Crystals of space group Pm-3m: elastic constant C44 and maximum zone-centre phonon frequency without LO shift

For 13 crystals of space group Pm-3m I ran PBEsol calculations in VASP 6.6.1. The table gives the resulting elastic constant C44 and maximum zone-centre phonon frequency without LO shift.

| crystal | C44 (GPa) | max. phonon at Γ, no LO shift (cm⁻¹) |
|---|---|---|
| Ti4CN3 | 186 | 622.73 |
| TiNb3N4 | 112 | 507.28 |
| Sc3SnC | 80 | 516.30 |
| Sc3MoN | 58 | 457.72 |
| Li3AuO | 44 | 515.37 |
| Sr3SbN | 39 | 238.78 |
| Ca3ZnS4 | 32 | 294.71 |
| Ba3PbO | 28 | 159.81 |
| Na3AuO | 19 | 369.82 |
| Sc3AlPb | 16 | 443.46 |
| Ti3InGe | 16 | 479.10 |
| K3AuO | 10 | 240.65 |
| Rb3AuO | 7 | 182.28 |

A higher maximum zone-centre phonon frequency without LO shift tends to go with a higher elastic constant C44, though not in every case. Ti3InGe and Sr3SbN go against this. Ti3InGe has the higher maximum zone-centre phonon frequency without LO shift (479.10 cm⁻¹ against 238.78 cm⁻¹), yet its elastic constant C44 is lower: 16 GPa against 39 GPa. Of all entries, Ti4CN3 has the highest elastic constant C44 (186 GPa) and Rb3AuO the lowest (7 GPa). Crystals that contain titanium (3 of them) show a mean elastic constant C44 of 105 GPa. The others show 33 GPa.